## Computed band gap and mean nearest-neighbour distance of crystals that contain oxygen

For 20 crystals that contain oxygen, band gap and mean nearest-neighbour distance were calculated with r2SCAN+rVV10 in the unnamed code and are given in the table. Mean atomic masses were taken from the formulas and were not a result of the calculations.

```
crystal                band gap (eV)  mean nearest-neighbour distance (Å)  mean atomic mass (u)
FeH2O2 (P-3m1)                   0.8                                1.197                    18
ScBO3 (R-3c)                     4.8                                1.526                    21
WMoO6 (P2_1/m)                   1.8                                1.768                    47
MgVO3 (Cmcm)                     1.8                                1.821                    25
TiZn2Ni2SiO8 (Imm2)              2.4                                1.825                    32
HfGeO4 (I4_1/a)                  5.0                                1.828                    53
Hf3Ge3N4O6 (Amm2)                1.5                                1.941                    57
HfTiO4 (C2/m)                    3.2                                1.945                    48
CuSnO2 (P4mm)                    0.0                                1.998                    54
BaHfTi2O7 (Imma)                 3.0                                2.012                    48
Zr2TiPb3O9 (Amm2)                3.0                                2.062                    66
Ge3SnO4 (I4mm)                   0.8                                2.066                    50
Sr3Nb2CdO9 (P-3m1)               3.4                                2.138                    47
Sr3TaNb2O9 (P-3m1)               0.0                                2.166                    52
CsRbK2Nb4O12 (I4/mmm)            1.9                                2.178                    43
Sr2ZrHfO6 (P4mm)                 4.1                                2.194                    54
BaSrHfSnO6 (Pmmm)                4.4                                2.218                    62
Pb3O4 (Pbam)                     1.3                                2.227                    98
La2O3 (R-3)                      3.9                                2.376                    65
K2Na2I2O (I4/mmm)                1.9                                2.581                    56
```

- Sorting by mean nearest-neighbour distance gave no clear order in band gap.
- With a mean nearest-neighbour distance of 2.166 Å, Sr3TaNb2O9 was close to Sr2ZrHfO6 at 2.194 Å. In band gap, however, the two stood apart, at 0.0 eV and 4.1 eV.
- Crystals that contain hafnium, 6 in all, averaged 3.5 eV in band gap, against 2.0 eV for the remaining ones.